Calculated volume per atom and minimum direct gap of crystals of three elements

This table lists the volume per atom and minimum direct gap of 9 crystals of three elements. All values were calculated with PBE in GPAW.

| crystal | structure | volume per atom (Å³) | minimum direct gap (eV) |
|---|---|---|---|
| BeSiN2 | Pna2_1 | 8.6 | 5.281 |
| HfZnO3 | R3c | 11.9 | 3.419 |
| LaNbO4 | P-4m2 | 12.8 | 2.106 |
| HfNiSi | half-Heusler | 16.2 | 1.181 |
| NaAgO | I4/mmm | 17.8 | 1.400 |
| Ga3AsP2 | P3m1 | 22.2 | 0.872 |
| SiGeS4 | I-4 | 24.3 | 2.491 |
| KAgBr2 | P-3m1 | 30.5 | 2.311 |
| KTlBr2 | P-3m1 | 38.2 | 3.213 |

Sorting by minimum direct gap does not put the crystals in any recognisable order of volume per atom. The volume per atom ranges from 8.6 Å³ for BeSiN2 to 38.2 Å³ for KTlBr2.